### Density, volume per atom and formation energy of crystals of three elements

We calculated the density, volume per atom and formation energy of 10 crystals of three elements with PBEsol, using Quantum ESPRESSO, and collected the results in the table below.

| crystal | structure | density (g/cm³) | volume per atom (Å³) | formation energy (eV/atom) |
|---|---|---|---|---|
| Na6ZnSe4 | P6_3mc | 3.26 | 24.06 | -0.9930 |
| Mg4TeSe3 | Cm | 3.45 | 27.80 | -1.1020 |
| CdGeAs2 | I-42d | 5.57 | 24.94 | -0.0496 |
| SiSn2C3 | Cmc2_1 | 6.06 | 13.76 | 0.4296 |
| AlCd2Ni | Pm | 7.52 | 17.14 | -0.0680 |
| Nb4CN3 | Pmmm | 8.31 | 10.63 | -1.0751 |
| Ti3Nb2Ru5 | P2/m | 9.47 | 14.64 | -0.5273 |
| Hf3GeO8 | P-4m2 | 9.49 | 10.73 | -2.8765 |
| TaPdSi | Pnma | 11.84 | 14.74 | -0.6768 |
| HfTa5N6 | P-62m | 14.23 | 11.35 | -1.4332 |

Crystals with a larger volume per atom tend to have a lower density. Compare TaPdSi and Nb4CN3. The volume per atom is 14.74 Å³ for TaPdSi and 10.63 Å³ for Nb4CN3, so TaPdSi has the larger volume per atom. Still, its density of 11.84 g/cm³ is higher than the 8.31 g/cm³ of Nb4CN3.

Heavier atoms make TaPdSi the denser crystal, even though its volume per atom is larger than that of Nb4CN3. On average they weigh 105 u, compared with 53 u for Nb4CN3. HfTa5N6 has the highest density in the table, at 14.23 g/cm³. Na6ZnSe4 has the lowest density, at 3.26 g/cm³.